Table of minimum direct gap, lattice parameter a and density for crystals of space group I-42m that contain sulfur

The calculations used LDA as implemented in GPAW 26.7.0. They were carried out for 11 crystals of space group I-42m that contain sulfur. The table gives the resulting minimum direct gap, lattice parameter a and density. The mean atomic mass was taken from the formula. The calculations do not affect it. Measured volumes are usually slightly larger than those from LDA. The calculated densities are correspondingly slightly high.

```
crystal    mean atomic mass (u)  minimum direct gap (eV)  a (Å)  density (g/cm³)
ZnCu2GeS4                  49.2                     0.45  5.205            4.620
ScGaCu2S4                  46.3                     1.14  5.414            4.084
Li2ZnSnS4                  40.8                     1.71  5.329            3.380
ZnCu2SiS4                  43.6                     1.32  5.149            4.239
Mg2GaAgS4                  44.3                     2.04  5.621            3.475
MgCu2SiS4                  38.5                     1.74  5.327            3.588
AlGaCu2S4                  44.0                     0.93  5.206            4.108
NaAg2PS4                   49.7                     1.93  5.965            3.957
GaCu2BS4                   42.0                     0.65  4.959            4.469
Mg2GaAuS4                  55.4                     1.52  5.605            4.363
Li2CdSnS4                  46.7                     1.80  5.557            3.620
```

The largest lattice parameter a in the table belongs to NaAg2PS4, with 5.965 Å. The smallest belongs to GaCu2BS4, with 4.959 Å. In most pairs of crystals, the one with the larger lattice parameter a also has the larger minimum direct gap. An exception appears with ScGaCu2S4 and MgCu2SiS4. With 5.414 Å, ScGaCu2S4 has the larger lattice parameter a, while MgCu2SiS4 has 5.327 Å. The minimum direct gap of ScGaCu2S4, 1.14 eV, is smaller than the 1.74 eV of MgCu2SiS4.